Here are density and volume per atom for 13 crystals of three elements. The calculations used PBE and were carried out in VASP 6.6.1. The mean atomic mass is not a result of the calculations. It follows from the formula.

```
crystal    structure  mean atomic mass (u)  density (g/cm³)  volume per atom (Å³)
ZrRu2W        P4/mmm                119.30           12.003                16.504
Hf2CN             C2                 95.75           13.122                12.117
In4SbP3         Amm2                 84.25            4.853                28.826
ZnCdSe2         P3m1                 83.93            5.230                26.649
Zn3TeSe2        Imm2                 80.28            5.231                25.484
Al3Ga5As8       P3m1                 64.31            4.513                23.660
GeSn3O4       P4/mmm                 61.59            6.333                16.150
ZnWO3           C2/m                 59.44            8.403                11.747
Mn3InN         Pm-3m                 58.73            8.364                11.660
BaZrO3      P6_3/mmc                 55.31            5.264                17.446
AlInS3           R-3                 47.60            3.933                20.093
Mg4TeS3         Amm2                 40.12            2.603                25.598
Mg4As2S       P4/mmm                 39.87            2.981                22.212
```

The volume per atom ranges from 11.660 Å³ for Mn3InN to 28.826 Å³ for In4SbP3. Where the volume per atom is larger, the density is usually lower.

ZnCdSe2 and Mg4As2S are one exception to this. The volume per atom of ZnCdSe2 is larger (26.649 Å³ against 22.212 Å³). Its density is higher (5.230 g/cm³ against 2.981 g/cm³). ZnCdSe2 is denser than Mg4As2S despite a larger volume per atom. The reason is atomic mass. The atoms of ZnCdSe2 weigh 83.93 u on average, and those of Mg4As2S weigh 39.87 u. The mean volume per atom is 15.114 Å³ for the 3 crystals that contain oxygen. For the remaining crystals it is 21.280 Å³.